**Crystals of space group F-43m: phonon-limited resistivity at 300 K, Young's modulus and electron–phonon coupling constant**

The following table gives the calculated phonon-limited resistivity at 300 K, Young's modulus and electron–phonon coupling constant for each of 14 crystals of space group F-43m. All values were obtained with r2SCAN in the unnamed code.

```
crystal   resistivity from phonons at 300 K (μΩ cm)  Young's modulus (GPa)  electron–phonon coupling λ
AlAgPtRu                                         21                  159.4                        0.43
TaNbRuW                                          18                  309.5                        0.21
TiNbRuMo                                         17                  247.1                        0.53
TiAlCuW                                          73                  141.6                        0.28
TaRuWMo                                          46                  326.0                        1.02
GaAgPtRu                                         20                  132.1                        0.43
TaVRuW                                           15                  290.2                        0.15
TiTaRuW                                          10                  211.8                        0.26
TiNiWMo                                          50                  214.3                        0.90
TiNbRhMo                                         16                  246.7                        0.28
TiAlIrW                                          36                  223.6                        0.74
TaWMo2                                            5                  304.0                        0.24
Li2ZnAl                                           6                   98.0                        0.32
AlCuWMo                                          14                  145.3                        0.36
```

Of the crystals in the table, TaRuWMo has the highest Young's modulus, at 326.0 GPa, and Li2ZnAl the lowest, at 98.0 GPa. No consistent connection between the Young's modulus and the electron–phonon coupling constant can be discerned in these data. Grouping the table, we obtain a mean Young's modulus of 288.3 GPa for the 5 crystals that contain tantalum and of 178.7 GPa for all others. The crystals TiTaRuW and TiNiWMo have nearly the same Young's modulus (211.8 GPa and 214.3 GPa) but clearly different electron–phonon coupling constants (0.26 and 0.90).